## Crystals that contain phosphorus and their calculated bulk modulus, density and minimum optical phonon frequency

The following table reports the bulk modulus, density and minimum optical phonon frequency of 14 crystals that contain phosphorus. All values were computed at the PET-OMat-S level with UPET 0.3.1.

| crystal | bulk modulus (GPa) | density (g/cm³) | min. optical phonon at Γ (cm⁻¹) |
|---|---|---|---|
| K4CdAsP (R3m) | 15.33 | 2.329 | 40.88 |
| BaZrPCl (R3m) | 42.88 | 4.745 | 93.29 |
| Ga7Sb6P (R3m) | 46.49 | 5.170 | 26.29 |
| Mg2PCl (P-6m2) | 49.54 | 2.081 | 96.57 |
| LiMgP (P-62m) | 59.27 | 2.168 | 114.50 |
| Al2SbP (R3m) | 59.49 | 3.395 | 65.57 |
| Al2Sb6PN7 (Cm) | 64.65 | 5.586 | 25.65 |
| Al2GaSbP2 (Imm2) | 65.95 | 3.597 | 69.34 |
| Al5As3P2 (I-4m2) | 72.65 | 3.122 | 75.63 |
| Al2GaPN2 (P2_1) | 135.32 | 3.709 | 139.77 |
| ZrMoP2 (Imm2) | 157.20 | 6.303 | 158.06 |
| NbVP2 (Imm2) | 165.65 | 5.780 | 190.88 |
| TaVMoP3 (P3m1) | 186.92 | 7.973 | 138.29 |
| TaNb2P3 (Imm2) | 189.75 | 7.912 | 64.33 |

For most of the crystals, a higher density goes together with a higher bulk modulus. One departure from the trend involves Ga7Sb6P and Al5As3P2: Ga7Sb6P has the higher density of the two (5.170 g/cm³ versus 3.122 g/cm³) but the lower bulk modulus (46.49 GPa versus 72.65 GPa). Another departure concerns BaZrPCl, whose density of 4.745 g/cm³ exceeds the 2.168 g/cm³ of LiMgP, while its bulk modulus of 42.88 GPa is lower than the 59.27 GPa obtained for LiMgP. Whether each of these crystals can actually be prepared lies outside the scope of such calculations, and several of them are known only as hypothetical structures.